Computed distance to the site's neighbours and change in volume per atom of point defects in crystals that contain aluminium

CP2K calculations with LDA give the distance to the site's neighbours and change in volume per atom of the 10 point defects in crystals that contain aluminium listed here.

| crystal | crystal structure | defect | mean distance to neighbours (Å) | change in volume (%) |
|---|---|---|---|---|
| NaAlSi | P4/nmm | 6.25% Mg | 3.24 | -0.80 |
| Al | fcc | 3.7% Cd | 2.85 | 1.53 |
| AlCdBiTe | R3m | Br-doped, cell of 28 atoms | 2.85 | 0.85 |
| AlSb | zinc blende | Cd-doped, cell of 54 atoms | 2.73 | 0.47 |
| Al2Se2BrCl | Pmm2 | 25% Sb, −1.2% biaxial strain in the (001) plane | 2.66 | 2.80 |
| AlInP2 | R3m | Sn-doped, cell of 28 atoms | 2.50 | -0.13 |
| AlNi | Cmmm | 25% Mn, +1.6% biaxial strain in the (110) plane | 2.48 | 0.23 |
| AlGa2InAs4 | Pm | Si-doped, cell of 32 atoms | 2.40 | 0.58 |
| Al2SbAs | R3m | 6.25% Si | 2.40 | -0.85 |
| Sc2AlN3 | P2/m | 8.33% C | 2.16 | 0.91 |

Distance to the site's neighbours and change in volume per atom show no clear relation in this table. Among these crystals, NaAlSi with 6.25% Mg shows the largest distance to the site's neighbours and Sc2AlN3 with 8.33% C the smallest, with 3.24 Å and 2.16 Å.